The table lists the formation energy, elastic constant C13 and shear modulus of 15 crystals of space group P3m1. All values were calculated with SevenNet-0 in SevenNet.

```
crystal	formation energy (eV/atom)	C13 (GPa)	shear modulus (GPa)
Si3GeSn2	0.13	39.3	7.75
CuAg2Sn	0.13	68.9	12.55
AlCo3Cu4	0.03	99.8	41.27
NiCu2Pt	0.00	116.2	53.70
MnFe2Co	-0.05	64.2	86.04
TaFe8W3	-0.18	180.9	77.81
HfSi3C4	-0.22	130.9	68.84
NbW2CN2	-0.26	133.7	94.58
Ni2SeS	-0.35	66.0	10.21
CrMoN2	-0.42	234.8	65.68
Cd5HgSe2S4	-0.55	34.5	13.79
Zn3TeS2	-0.64	41.5	20.18
Be7HgTe2S6	-0.65	41.6	27.31
YAlInN3	-0.75	119.0	69.37
HfCdN2	-0.79	85.3	48.44
```

The elastic constant C13 ranges from 34.5 GPa for Cd5HgSe2S4 to 234.8 GPa for CrMoN2. There is a positive tendency. Where the shear modulus is higher, the elastic constant C13 is mostly higher too. An exception: MnFe2Co has a higher shear modulus than NiCu2Pt (86.04 GPa against 53.70 GPa). Its elastic constant C13 is lower all the same (64.2 GPa against 116.2 GPa).